Calculations with optB88-vdW in CP2K 2026.2 gave the density and volume per atom shown here. The set covers 11 crystals of space group Cm. The mean atomic mass is not a calculated result. It follows from the formula.

| crystal | mean atomic mass (u) | density (g/cm³) | volume per atom (Å³) |
|---|---|---|---|
| Nb3W4 | 144.9 | 14.333 | 16.8 |
| Bi3SbTe4S2 | 132.3 | 6.708 | 32.8 |
| HfPt2TeSe5 | 121.2 | 8.106 | 24.8 |
| SnSb2Te2Se2 | 110.8 | 5.795 | 31.7 |
| HfPt2TeS5 | 95.2 | 7.135 | 22.2 |
| In4As3P | 89.4 | 5.091 | 29.2 |
| NbMoSe2S2 | 68.5 | 5.568 | 20.4 |
| Ca2As5P | 60.7 | 4.328 | 23.3 |
| Zn4SeS3 | 54.6 | 4.279 | 21.2 |
| HfSiGeN4 | 47.9 | 7.168 | 11.1 |
| TiMoS4 | 45.3 | 4.030 | 18.7 |

The density spans from 4.030 g/cm³ for TiMoS4 to 14.333 g/cm³ for Nb3W4. In most cases, where the mean atomic mass is higher, the density is higher. In4As3P goes against this. Its mean atomic mass is higher than that of HfSiGeN4 (89.4 u against 47.9 u). Yet its density is lower (5.091 g/cm³ against 7.168 g/cm³). The volume per atom is 29.2 Å³ for In4As3P and 11.1 Å³ for HfSiGeN4. The extra room outweighs the heavier atoms. That is why In4As3P is the less dense crystal. Calculations like these do not tell whether a crystal can actually be made. Several of the crystals here exist only on paper.